# Table: band gaps, crystals of two elements

Calculated band gaps for 13 crystals of two elements (G0W0@PBE, VASP). Geometries: taken from a prior relaxation with PBEsol. Unlike the other columns, the mean atomic mass follows from the formula alone.

```
crystal  structure  band gap (eV)  mean atomic mass (u)
MgF2        rutile           11.4                  20.8
Na3As        Fm-3m            0.9                  36.0
SiO2      P4_2/mnm            8.2                  20.0
ZnTe        P6_222            1.2                  96.5
SiO2        P3_221            8.8                  20.0
LaCl3       P6_3/m            7.3                  61.3
Al2Te3          R3            1.5                  87.4
Ga2O3          R-3            4.6                  37.5
HfO2        rutile            5.5                  70.2
TlCl          Cmcm            3.5                 119.9
AlF3     ReO3 type           12.5                  21.0
MgTe      wurtzite            3.7                  76.0
AgI      rock salt            1.3                 117.4
```

- Of all entries, AlF3 shows the largest band gap (12.5 eV) and Na3As the smallest (0.9 eV).
- In crystals whose band gap is larger, the mean atomic mass is mostly lower.
- TlCl goes against this: its band gap is larger than that of Na3As (3.5 eV against 0.9 eV), yet its mean atomic mass of 119.9 u is higher than the 36.0 u of Na3As.